Below are the refractive index, mean nearest-neighbour distance and band gap of 6 crystals of space group Cm that contain oxygen. All values were calculated with PBEsol using VASP.

| crystal | long-wavelength refractive index | mean nearest-neighbour distance (Å) | band gap (eV) |
|---|---|---|---|
| TaVCdO6 | 2.329 | 1.8507 | 2.0 |
| MgTaVO6 | 2.211 | 1.8181 | 2.4 |
| Sc3InO6 | 2.154 | 2.0418 | 3.5 |
| Sc2TiSiO7 | 2.035 | 1.7781 | 4.1 |
| Y2HfGeO7 | 1.905 | 1.9077 | 4.3 |
| Y2SiGeO7 | 1.841 | 1.7833 | 4.5 |

Y2SiGeO7 comes out on top for band gap with 4.5 eV, while TaVCdO6 sits at the bottom with 2.0 eV. Sorted by refractive index, the crystals come out in exactly the reverse of their order by band gap. Calculations of this kind don't show whether all of these crystals can be made, and some of them exist only on paper.